Crystals that contain strontium: minimum direct gaps

Listed here are minimum direct gaps for 12 crystals that contain strontium. They were obtained from calculations with SIESTA at the PBE level. Structures were taken from a prior relaxation with PBEsol. Unlike the other columns, the mean atomic mass is obtained from the formula and not computed.

| crystal | structure | mean atomic mass (u) | minimum direct gap (eV) |
|---|---|---|---|
| SrZrAl2O6 | P4/mmm | 32.9 | 2.36 |
| Sr2ZrHfO6 | C2/m | 54.1 | 3.88 |
| Ba3SrNb2O9 | P-3m1 | 55.3 | 3.00 |
| SrHgO2 | Pnma | 80.1 | 0.60 |
| Sr2ZnMoO6 | Fm-3m | 43.3 | 2.35 |
| BaSrHfTiO6 | F-43m | 54.7 | 2.48 |
| Sr3ZrSn2O9 | Cmmm | 49.0 | 2.87 |
| SrTaNO2 | I4/mcm | 62.9 | 0.87 |
| SrHfO3 | I4/mcm | 62.8 | 4.21 |
| Sr2TiPbO6 | Fm-3m | 52.6 | 1.91 |
| SrHfAl2O6 | P4/mmm | 41.6 | 2.83 |
| BaSrTi2O6 | P4mm | 41.7 | 2.29 |

No clear relation between the minimum direct gap and the mean atomic mass is apparent in this table. SrHfO3 has the largest minimum direct gap in this set (4.21 eV). The smallest value is that of SrHgO2 (0.60 eV).